Energy above the bulk and mean nearest-neighbour distance of single layers

Here 8 single layers are set side by side by their energy above the bulk and mean nearest-neighbour distance. Every value was computed with MACE-MPA-0+D3(BJ) using MACE.

\begin{tabular}{lrr}
\hline
crystal & energy above the bulk (J/m²) & mean nearest-neighbour distance (Å) \\
\hline
CdI2 & 0.218 & 3.013 \\
Al2GaInTeSe3 & 0.246 & 2.506 \\
ZrHfN2Cl2 & 0.327 & 2.335 \\
HfSn2S6 & 0.411 & 2.570 \\
Bi3SbTe6 & 0.490 & 3.056 \\
WMo3Se4S4 & 0.520 & 2.446 \\
MgSn3O4 & 0.558 & 2.103 \\
LiSbSe2 & 0.647 & 2.676 \\
\hline
\end{tabular}

The mean nearest-neighbour distance spans a range from 2.103 Å for MgSn3O4 up to 3.056 Å for Bi3SbTe6. The mean nearest-neighbour distance and the energy above the bulk show no clear connection in this table.